Mean nearest-neighbour distance and density: crystals that contain platinum

We calculated the mean nearest-neighbour distance and density of 8 crystals that contain platinum with SevenNet-0, using SevenNet 0.13.0. The table collects the results. Mean atomic mass is given for reference. It is determined by the formula, not computed.

| crystal | mean atomic mass (u) | mean nearest-neighbour distance (Å) | density (g/cm³) |
|---|---|---|---|
| Sr4PtO6 (R-3c) | 58.32 | 2.275 | 6.313 |
| La2PtSiO6 (P4/mmm) | 59.70 | 2.023 | 7.872 |
| Al4Ni3Pt (Pm) | 59.89 | 2.456 | 7.731 |
| CoPtO2 (R-3m) | 71.50 | 1.942 | 11.236 |
| PtSnSeS3 (Ima2) | 81.49 | 2.459 | 5.645 |
| NiPtSiGe (P4mm) | 88.62 | 2.473 | 10.438 |
| CoPt3Si4 (P2_1/m) | 94.56 | 2.381 | 10.795 |
| TaMnAlPt (F-43m) | 114.49 | 2.674 | 12.917 |

Crystals with a higher mean atomic mass mostly have a larger mean nearest-neighbour distance too. Sr4PtO6 and CoPtO2 are one counterexample. The mean atomic mass of CoPtO2 (71.50 u) is higher than that of Sr4PtO6 (58.32 u), but the mean nearest-neighbour distance of CoPtO2 (1.942 Å) is smaller than that of Sr4PtO6 (2.275 Å). Compare CoPt3Si4 with PtSnSeS3 as well. The mean atomic mass is higher for CoPt3Si4 (94.56 u) than for PtSnSeS3 (81.49 u), and still the mean nearest-neighbour distance of CoPt3Si4 is smaller: 2.381 Å against 2.459 Å. The mean nearest-neighbour distance ranges from 1.942 Å for CoPtO2 up to 2.674 Å for TaMnAlPt. La2PtSiO6 (mean atomic mass 59.70 u) and Al4Ni3Pt (mean atomic mass 59.89 u) are nearly level in mean atomic mass. In mean nearest-neighbour distance they differ clearly, 2.023 Å against 2.456 Å.